This table holds calculated distance to the site's neighbours and change in volume per atom for 10 point defects in crystals that contain silicon. The calculations used PET-OMat-S as implemented in UPET 0.3.1.

```
crystal,crystal structure,defect,mean distance to neighbours (Å),change in volume (%)
ZrTi3Si8,Amm2,"Al-doped, cell of 36 atoms",2.7099,0.42
CaIrSi3,I4mm,"Ga-doped, cell of 25 atoms",2.6181,0.87
HfSiN2O,P2_1,"In-doped, cell of 30 atoms",2.0896,4.75
InPt5Si,P4/mmm,"C-doped, cell of 28 atoms",2.4731,-0.67
Si,I-43m,"Al-doped, cell of 46 atoms",2.4553,0.70
TaNbSi4,P2,8.33% Al,2.8800,0.98
Si3N4,P6_3/m,"Sb-doped, cell of 28 atoms",1.9841,4.33
Si3GeC2,P3m1,"As-doped, cell of 24 atoms",2.0694,0.57
Si3Ge,Cm,2.78% B,2.1000,-1.77
SiGe,Amm2,"Co-doped, −1.2% biaxial strain in the (100) plane, cell of 32 atoms",2.3064,-0.10
```

No clear relation between the distance to the site's neighbours and the change in volume per atom is seen in this table. In-doped HfSiN2O (2.0896 Å) and As-doped Si3GeC2 (2.0694 Å) match in distance to the site's neighbours. Their change in volume per atom differs: 4.75 % for In-doped HfSiN2O, 0.57 % for As-doped Si3GeC2.